Notes on crystals of space group P3m1 that contain germanium: minimum optical phonon frequency, maximum zone-centre phonon frequency without LO shift and volume per atom

We consider 9 crystals of space group P3m1 that contain germanium. Their minimum optical phonon frequency, maximum zone-centre phonon frequency without LO shift and volume per atom were computed in GPAW 26.7.0 at the r2SCAN level and are listed below.

```
crystal   min. optical phonon at Γ (cm⁻¹)  max. phonon at Γ, no LO shift (cm⁻¹)  volume per atom (Å³)
GeC                                   107                                 800.6                  12.0
VGe2B                                 145                                 513.5                  15.3
TaGe2B                                117                                 557.7                  17.1
SrGaGeH                               116                                1191.9                  19.3
SrAlGeH                               121                                1296.5                  19.5
SiGe                                   62                                 417.4                  21.5
SiGe3                                  55                                 406.6                  22.1
Si3Ge2Sn                               61                                 470.1                  23.3
Si2GeSn                                61                                 388.0                  24.3
```

Crystals with a higher minimum optical phonon frequency tend to have a smaller volume per atom. The rule is not strict. SrAlGeH is an exception. Its minimum optical phonon frequency is higher than that of GeC (121 cm⁻¹ against 107 cm⁻¹). Yet its volume per atom, 19.5 Å³, is larger than that of GeC, 12.0 Å³. Among these crystals, the volume per atom of Si2GeSn is largest, namely 24.3 Å³. That of GeC is smallest, namely 12.0 Å³. The 4 crystals that contain silicon have a mean volume per atom of 22.8 Å³. For the others, the mean is 16.6 Å³.